The table below lists the maximum atomic spin moments of 14 crystals that contain cadmium, calculated with PBE+U in VASP. Mean atomic masses were taken from the formulas, not from the calculations.

```
crystal      structure  max. spin moment of an atom (μB)  mean atomic mass (u)
Gd2CdPt2        P4/mbm                               7.0                   163
MnCdTe2             Cm                               4.6                   106
Eu2MgCdP3         C2/m                               6.7                    76
Cs2CdNiF6       P4/mmm                               1.8                    55
Cs4Mn3CdF12       R-3m                               4.7                    52
Cr2Cd2O5          Ima2                               3.0                    45
Cd4Fe6MoO16         C2                               4.2                    42
Sr2Cr2CdO7        C2/c                               2.0                    42
V2CdNiO6            P1                               1.8                    37
CrAlCdO4          Imma                               3.0                    36
Ti2CdCoO6       Pmc2_1                               2.7                    36
CaV4CdO8          Pmmn                               1.8                    35
MgV3CdO8        P6_3mc                               1.0                    32
LiCrCdF6         P-31c                               2.9                    32
```

Compare the mean atomic mass and maximum atomic spin moment columns: a higher mean atomic mass tends to go with a larger maximum atomic spin moment. One pair that goes against it is Cs2CdNiF6 (mean atomic mass 55 u, maximum atomic spin moment 1.8 μB) and CrAlCdO4 (mean atomic mass 36 u, maximum atomic spin moment 3.0 μB). Cs2CdNiF6 has the higher mean atomic mass, yet its maximum atomic spin moment is smaller.

Calculations like these do not tell us whether all of these crystals can be made. Some of them exist only on paper.